Computed minimum direct gap and density across crystals that contain magnesium

Here you will find 10 crystals that contain magnesium together with their minimum direct gap and density. Every value comes from a PBEsol calculation run in ABINIT.

| crystal | minimum direct gap (eV) | density (g/cm³) |
|---|---|---|
| MgH2 (rutile) | 4.399 | 1.450 |
| KMgP (P4/nmm) | 1.786 | 2.132 |
| CaMgO2 (R-3m) | 4.344 | 3.510 |
| MgTe (R3m) | 2.370 | 3.772 |
| Mg3ZnSe4 (P-6m2) | 0.726 | 3.966 |
| MgCdSeS (P3m1) | 1.608 | 4.053 |
| Mg4SiSnO8 (F-43m) | 3.164 | 4.229 |
| Mg7ZnSe8 (Cmmm) | 1.216 | 4.496 |
| MgCdSe2 (I-42d) | 1.406 | 4.507 |
| BaMg2Bi2 (P-3m1) | 0.507 | 5.988 |

On the whole, density and minimum direct gap move in opposite directions here: a higher density usually comes with a smaller minimum direct gap. One exception is Mg4SiSnO8. Its density is higher than that of KMgP (4.229 g/cm³ against 2.132 g/cm³), yet its minimum direct gap is larger (3.164 eV against 1.786 eV). The highest density in this set belongs to BaMg2Bi2 (5.988 g/cm³). The lowest belongs to MgH2 (1.450 g/cm³).